Crystals that contain nickel and their calculated Poisson's ratio and transverse speed of sound

We collect here the Poisson's ratio and transverse speed of sound of 14 crystals that contain nickel. Each value was computed with EAM using LAMMPS.

| crystal | structure | Poisson's ratio | transverse speed of sound (km/s) |
|---|---|---|---|
| NiCu2Ag | P4/mmm | 0.4025 | 1.597 |
| FeNi6Pd | P4/mmm | 0.3168 | 2.676 |
| Ni2PdPt | R3m | 0.3591 | 2.084 |
| Fe2CoNi2Pt3 | Pmmm | 0.3895 | 1.764 |
| FeCo2Ni4Cu | Pmm2 | 0.3143 | 2.812 |
| Co3Ni2Pd | P3m1 | 0.3370 | 2.610 |
| Fe3CoNi5Pt3 | Pmmm | 0.3604 | 2.049 |
| FeNi6Pt | Cmcm | 0.3307 | 2.539 |
| Fe2Ni5 | C2/m | 0.2857 | 3.700 |
| CoNi2Pt3 | C2/m | 0.3720 | 1.922 |
| CoNi12PdPt2 | Fmm2 | 0.3417 | 2.393 |
| Fe4Ni3 | C2/m | 0.3216 | 3.096 |
| Fe4Co3Ni | Im-3m | 0.3409 | 2.712 |
| NiCu4 | C2/m | 0.3336 | 2.494 |

In most cases, a higher Poisson's ratio goes with a lower transverse speed of sound. A counterexample is found in Fe4Co3Ni and FeNi6Pt. With 0.3409 against 0.3307, Fe4Co3Ni has the higher Poisson's ratio. With 2.712 km/s against 2.539 km/s, its transverse speed of sound is still higher than that of FeNi6Pt. NiCu2Ag shows the highest Poisson's ratio in the table, with 0.4025. Fe2Ni5 lies at the other end, with 0.2857. The mean Poisson's ratio is 0.3589 over the 6 crystals that contain platinum. Over all other crystals it is 0.3316.